# Computed band gaps for a set of crystals of space group P-4m2

For 10 crystals of space group P-4m2, the band gaps listed here were calculated with HSE06+D3(BJ), using VASP. Prior to the calculations, PBE was used to relax the crystal structures. Unlike the other columns, the mean atomic mass comes from the formula, not from the calculations.

| crystal | band gap (eV) | mean atomic mass (u) |
|---|---|---|
| Si3GeO8 | 6.55 | 23.74 |
| GaInAs2 | 0.38 | 83.60 |
| GaInSb2 | 0.21 | 107.02 |
| AlInAs2 | 1.28 | 72.91 |
| Al2AsP | 1.94 | 39.96 |
| In2SbP | 0.26 | 95.59 |
| SiGe3O8 | 5.25 | 31.16 |
| GaInP2 | 1.61 | 61.62 |
| AlInBi2 | 0.00 | 139.94 |
| Cu3Ag3N2 | 1.37 | 67.78 |

Here the ranking by band gap is a precise inversion of the ranking by mean atomic mass.